## Volume per atom and maximum zone-centre phonon frequency without LO shift of crystals that contain arsenic

For 14 crystals that contain arsenic, volume per atom and maximum zone-centre phonon frequency without LO shift were calculated with GFN1-xTB, using tblite. The table gives the results. The mean atomic mass is not a calculated result. It follows from the formula.

| crystal | structure | mean atomic mass (u) | volume per atom (Å³) | max. phonon at Γ, no LO shift (cm⁻¹) |
|---|---|---|---|---|
| AlGa2As3 | I-4m2 | 65.20 | 23.2 | 334 |
| AlGa4SbAs4 | R3m | 72.73 | 24.5 | 323 |
| AlB3As2N2 | Cm | 29.66 | 10.8 | 872 |
| In3AsP2 | Cm | 80.22 | 27.0 | 341 |
| GaAl3As4 | Amm2 | 56.29 | 22.2 | 344 |
| Al3BAs2P2 | P3m1 | 37.94 | 19.2 | 607 |
| Al2Ga4As3P3 | Cm | 54.21 | 22.6 | 392 |
| Al3GaIn3As7 | R3m | 72.83 | 24.2 | 349 |
| AlGa4InAs6 | Cm | 72.52 | 23.8 | 314 |
| Al3GaBiAs3 | R3m | 73.05 | 25.8 | 322 |
| Al6AsP5 | P-4m2 | 32.64 | 21.5 | 426 |
| Al4SbAs2P | P3m1 | 51.31 | 22.4 | 454 |
| GaIn5As5P | P3m1 | 87.45 | 26.8 | 324 |
| Ga3In3AsP5 | P3m1 | 65.29 | 24.4 | 360 |

The volume per atom ranges from 10.8 Å³ for AlB3As2N2 to 27.0 Å³ for In3AsP2. Mostly, the volume per atom is larger in crystals whose mean atomic mass is higher. The tendency does not always hold. For GaAl3As4, the mean atomic mass is higher than for Al2Ga4As3P3 (56.29 u against 54.21 u), and still its volume per atom is smaller (22.2 Å³ against 22.6 Å³). Averaged over the 11 crystals that contain aluminium, the volume per atom comes to 21.8 Å³. Over the others it comes to 26.1 Å³.